Below are 6 point defects in crystals that contain nitrogen. Their maximum atomic spin moment and outward shift of the neighbours come from r2SCAN calculations run in the unnamed plane-wave code.

| crystal | crystal structure | defect | max. spin moment of an atom (μB) | mean outward shift of neighbours (Å) |
|---|---|---|---|---|
| YGa2N3 | P3m1 | Ga vacancy (site 1 of 2), cell of 23 atoms | 0.64 | 0.29 |
| Ge5SnN8 | Pm | N vacancy (site 5 of 8), cell of 27 atoms | 0.09 | -0.11 |
| SiGe5N8 | I-4 | N vacancy (next to 3 Ge), cell of 27 atoms | 0.10 | -0.10 |
| ZnN6 | C2 | N vacancy (site 8 of 8), cell of 41 atoms | 0.20 | -0.65 |
| Al2GaInN4 | Pmm2 | Ga vacancy, cell of 31 atoms | 0.55 | 0.18 |
| SiGe3Sn2N8 | R3m | Ge vacancy, cell of 27 atoms | 0.65 | 0.17 |

No crystal here has an outward shift of the neighbours above that of the Ga vacancy in YGa2N3, which is 0.29 Å, and none has one below that of the N vacancy in ZnN6, which is -0.65 Å. In most cases a crystal whose outward shift of the neighbours is larger than another's also has a maximum atomic spin moment that is larger. Compare the Ga vacancy in YGa2N3 and the Ge vacancy in SiGe3Sn2N8: the outward shift of the neighbours is 0.29 Å for the Ga vacancy in YGa2N3 and 0.17 Å for the Ge vacancy in SiGe3Sn2N8, while the maximum atomic spin moment is 0.64 μB and 0.65 μB. So here the larger outward shift of the neighbours goes with the smaller maximum atomic spin moment.